For 10 crystals of space group P6_3/mmc, the density and volume per atom were calculated with PET-OMAD-S+D3(BJ), using UPET. The table collects the results. Mean atomic masses are given by the formula of each crystal and are not results of the calculations.

```
crystal  mean atomic mass (u)  density (g/cm³)  volume per atom (Å³)
WO2                      71.9            10.49                  11.4
WSe2                    113.9            10.05                  18.8
WS2                      82.7             8.30                  16.5
AlInO3                   38.0             5.85                  10.8
Ge                       72.6             5.44                  22.2
SrIn2P2                  75.8             5.09                  24.7
C                        12.0             3.57                   5.6
LiO                      11.5             2.49                   7.6
Na2CO3                   17.7             2.47                  11.9
Li2CO3                   12.3             2.23                   9.2
```

The highest density belongs to WO2 (10.49 g/cm³), the lowest density to Li2CO3 (2.23 g/cm³). As a rule, though not without exceptions, a higher density goes with a higher mean atomic mass in this table. WO2 and WS2 go against the tendency. With 10.49 g/cm³ against 8.30 g/cm³, the density of WO2 is higher, while its mean atomic mass, 71.9 u, is lower than that of WS2, 82.7 u. For WS2 the mean atomic mass is larger than for WO2, but the volume per atom is larger still, 16.5 Å³ against 11.4 Å³. Density being mean atomic mass over volume per atom, WS2 ends up the less dense crystal. In the series WO2 10.49 g/cm³, WS2 8.30 g/cm³, WSe2 10.05 g/cm³, only one element changes, moving down its group, yet the density goes up at some steps and down at others.